### The outward shift of the neighbours and maximum shift of a host atom of point defects in crystals that contain tantalum from calculation

Gathered in the table are 8 point defects in crystals that contain tantalum, together with their outward shift of the neighbours and maximum shift of a host atom as calculated with UPET using PET-OMat-S.

| crystal | crystal structure | defect | mean outward shift of neighbours (Å) | max. shift of a host atom (Å) |
|---|---|---|---|---|
| TaCu3S4 | P-43m | S-on-Cu antisite, cell of 32 atoms | 0.3 | 0.92 |
| LaYTa2O8 | P2 | Ta vacancy (site 2 of 2), cell of 23 atoms | 0.4 | 0.84 |
| TaBe12 | I4/mmm | Ta-on-Be antisite (14-fold site), cell of 26 atoms | 0.1 | 0.71 |
| Na3TaS4 | P-43m | S vacancy, cell of 31 atoms | 0.3 | 0.29 |
| HfTiTa2Si8 | Pm | Ta-on-Si antisite (site 3 of 8), cell of 24 atoms | 0.1 | 0.22 |
| TaNbP2 | Imm2 | P vacancy (next to 4 Nb and 2 Ta), cell of 35 atoms | 0.0 | 0.05 |
| HfTa2Si6 | C222 | Ta-on-Hf antisite, cell of 36 atoms | 0.0 | 0.05 |
| HfTa2Nb3N6 | Amm2 | Ta-on-Nb antisite (site 2 of 3), cell of 24 atoms | 0.0 | 0.02 |

At one end of the range of maximum shifts of a host atom stands the S-on-Cu antisite in TaCu3S4 with 0.92 Å, at the other the Ta-on-Nb antisite in HfTa2Nb3N6 with 0.02 Å. The data suggest that the outward shift of the neighbours is generally larger in crystals whose maximum shift of a host atom is larger. One departure from the trend concerns the S-on-Cu antisite in TaCu3S4 and the Ta vacancy in LaYTa2O8. Although the maximum shift of a host atom of the S-on-Cu antisite in TaCu3S4 is larger, at 0.92 Å compared with 0.84 Å, its outward shift of the neighbours is smaller, 0.3 Å against 0.4 Å.